### Crystals of space group Cmmm: formation energy and mean nearest-neighbour distance

Listed here are 10 crystals of space group Cmmm with their formation energy and mean nearest-neighbour distance, calculated at the r2SCAN level using the unnamed plane-wave code.

| crystal | formation energy (eV/atom) | mean nearest-neighbour distance (Å) |
|---|---|---|
| ZrTi2C | -0.5215 | 2.16 |
| UReB4 | -0.5550 | 1.98 |
| ZrTi2O | -1.5696 | 2.15 |
| Sc4AlInN6 | -1.5906 | 2.17 |
| LaWO4 | -2.6855 | 2.03 |
| Hf3GeO8 | -3.0065 | 2.13 |
| Sr3Ca3V4O14 | -3.0187 | 2.05 |
| Ta2O5 | -3.0742 | 1.93 |
| Hf3TiO8 | -3.5283 | 2.14 |
| ZrHf3O8 | -3.7131 | 2.19 |

The mean nearest-neighbour distance is largest for ZrHf3O8 and smallest for Ta2O5, with values of 2.19 Å and 1.93 Å. I find no clear connection between the formation energy and the mean nearest-neighbour distance of these crystals.